For 10 crystals that contain hafnium we calculated band gaps with LDA, using Quantum ESPRESSO, and collected the results in the table. All structures used here come from a prior relaxation with PBEsol. The mean atomic mass is fixed by the chemical formula rather than computed.

| crystal | structure | mean atomic mass (u) | band gap (eV) |
|---|---|---|---|
| Sr2HfMnO6 | P4/mmm | 50.47 | 0.0 |
| HfCoPtSi2 | I-4m2 | 97.73 | 0.0 |
| HfSiC2 | P3m1 | 57.65 | 1.2 |
| HfNbN2 | P-6m2 | 74.85 | 0.0 |
| Hf3N4 | Fd-3m | 84.50 | 0.8 |
| ZrHf5N8 | R-3m | 78.27 | 0.7 |
| Zr5HfN8 | R-3m | 53.33 | 0.5 |
| ZrHf | P-3m1 | 134.86 | 0.0 |
| ZrHfO4 | Pmmn | 55.62 | 4.2 |
| HfMo2N3 | Immm | 68.74 | 0.0 |

For these crystals, the mean atomic mass and the band gap show no evident connection.